We calculated the outward shift of the neighbours and maximum shift of a host atom for 13 point defects in crystals that contain oxygen, using rigid-ion Morse in LAMMPS 22 Jul 2025, and collected the results in the table that follows.

| crystal | crystal structure | defect | mean outward shift of neighbours (Å) | max. shift of a host atom (Å) |
|---|---|---|---|---|
| CaTiSiO5 | C2/c | Ti-on-Si antisite, cell of 32 atoms | 0.1 | 0.154 |
| Mg3Zn5O8 | Pm | Mg-on-Zn antisite (site 2 of 5), cell of 32 atoms | 0.0 | 0.026 |
| TiSi2GeO8 | Immm | Ti-on-Si antisite, cell of 36 atoms | 0.1 | 0.088 |
| TiSi2O6 | C222 | Si-on-Ti antisite, cell of 36 atoms | -0.1 | 0.214 |
| BaSrGe2O6 | P4/mmm | Sr-on-Ba antisite, cell of 40 atoms | 0.0 | 0.035 |
| Mg2Zn3O5 | Imm2 | Mg-on-Zn antisite (site 2 of 2), cell of 30 atoms | 0.0 | 0.025 |
| BaSrTiO4 | I4mm | Ba-on-Sr antisite, cell of 35 atoms | 0.0 | 0.080 |
| SiGeO4 | Pmmm | Ge-on-Si antisite (site 1 of 2), cell of 36 atoms | 0.0 | 0.043 |
| GeSnO4 | P2_1/c | Ge-on-Sn antisite, cell of 24 atoms | -0.1 | 0.167 |
| Si3GeO8 | Immm | Ge-on-Si antisite (site 2 of 2), cell of 48 atoms | 0.0 | 0.046 |
| MgZn4O5 | I-4 | Mg-on-Zn antisite, cell of 30 atoms | 0.0 | 0.025 |
| SiGeSn2O8 | I-4 | Si-on-Sn antisite (8-fold site), cell of 24 atoms | 0.0 | 0.342 |
| SiGe3O8 | C2/m | Si-on-Ge antisite (site 2 of 2), cell of 36 atoms | 0.0 | 0.050 |

In this table the maximum shift of a host atom and the outward shift of the neighbours don't show any clear relation to each other. The 3 crystals that contain zinc have a mean maximum shift of a host atom of 0.025 Å, while the others average 0.122 Å.